**Volume per atom and density calculated for crystals that contain oxygen**

The following table contains calculated values of volume per atom and density for 11 crystals that contain oxygen. The calculations were carried out in SevenNet 0.13.0 with SevenNet-l3i5+D3(BJ). Unlike the other values, the mean atomic mass is not a calculated result. It is taken from the formula.

```
crystal            volume per atom (Å³)  mean atomic mass (u)  density (g/cm³)
Cs2O (Pnma)                      31.452                 93.94             4.96
KLaSn2O6 (P4/mmm)                13.585                 51.14             6.25
Sr2ZrTiO6 (Pmm2)                 13.492                 41.03             5.05
LaMgScO4 (Aem2)                  12.684                 38.88             5.09
PtO2 (CdI2 type)                 11.876                 75.69            10.58
SnO2 (P4_2/nmc)                  11.643                 50.24             7.16
Al2CO (R3m)                      11.496                 20.49             2.96
Ta2Zn4O9 (P-3c1)                 11.163                 51.16             7.61
BPO4 (I-4)                       10.605                 17.63             2.76
SiGeSn2O8 (Imm2)                 10.558                 38.84             6.11
MgAlGaO4 (R3m)                   10.388                 26.43             4.22
```

For PtO2, the density is highest in the table, at 10.58 g/cm³. For BPO4, it is lowest, at 2.76 g/cm³. In general, the density tends to be higher where the mean atomic mass is higher. This is a tendency, not a strict rule. Not all crystals follow the trend, as Cs2O and SnO2 show. The mean atomic mass is higher for Cs2O (93.94 u versus 50.24 u), but the density of Cs2O, 4.96 g/cm³, is lower than that of SnO2, 7.16 g/cm³. Although the atoms of Cs2O are heavier, it is the less dense of the two. This is explained by the room they take up: the volume per atom is 31.452 Å³ for Cs2O, compared with 11.643 Å³ for SnO2.